# Films that contain lanthanum: electron affinity and band gap

The table below lists the calculated electron affinity and band gap of 10 films that contain lanthanum. All values were obtained with r2SCAN in VASP 6.6.1. Before these calculations, the structures were relaxed with a different method, PBE.

```
crystal,crystal structure,film,electron affinity (eV),band gap (eV)
Li3LaSeC(11-20),P3m1,10.1 Å,1.69,1.23
La2Se2S(11-20),P-6m2,9.3 Å,2.51,1.55
NaLaSeO(11-20),R3m,10.0 Å,2.11,2.25
La2SO2(11-20),P-3m1,10.2 Å,1.48,2.84
LaVO4(100),I4_1/amd,11.3 Å,4.11,3.20
La2WO6(11-20),R-3,12.8 Å,2.74,3.29
LaLuO3(11-20),P3m1,7.5 Å,1.02,3.35
La4Y2O9(001),C2/m,8.8 Å,1.14,3.98
LaBO3(010),P2_1/m,7.7 Å,2.32,4.18
LaNbO4(001),I4_1/a,11.7 Å,2.91,4.29
```

The band gap ranges from 1.23 eV for Li3LaSeC(11-20) to 4.29 eV for LaNbO4(001). In this table, the electron affinity and the band gap show no clear relation to each other. A mean band gap of 1.68 eV is found for the 3 entries that contain selenium, compared with 3.59 eV for the rest.